### Table of band gap and formation energy for crystals of space group I-4

For 10 crystals of space group I-4 the band gap and formation energy were computed with PBEsol, using SIESTA 5.4.2, and the results are listed below.

<table>
<tr><th>crystal</th><th>band gap (eV)</th><th>formation energy (eV/atom)</th></tr>
<tr><td>CdCu2GeTe4</td><td>0.000</td><td>0.002</td></tr>
<tr><td>Si4SnC5</td><td>1.520</td><td>−0.009</td></tr>
<tr><td>MnGaCu2Te4</td><td>0.000</td><td>−0.010</td></tr>
<tr><td>InCu2BSe4</td><td>0.662</td><td>−0.208</td></tr>
<tr><td>GaCu2BSe4</td><td>0.994</td><td>−0.244</td></tr>
<tr><td>AlCu2BSe4</td><td>1.541</td><td>−0.317</td></tr>
<tr><td>NaH2N</td><td>1.935</td><td>−0.510</td></tr>
<tr><td>KH2N</td><td>1.903</td><td>−0.511</td></tr>
<tr><td>LiH2N</td><td>3.175</td><td>−0.664</td></tr>
<tr><td>MgZn4O5</td><td>1.287</td><td>−1.783</td></tr>
</table>

In most cases, a crystal whose formation energy is higher has a band gap that is smaller. NaH2N goes against this. Its formation energy is higher than that of MgZn4O5 (−0.510 eV/atom against −1.783 eV/atom), yet its band gap is larger (1.935 eV against 1.287 eV).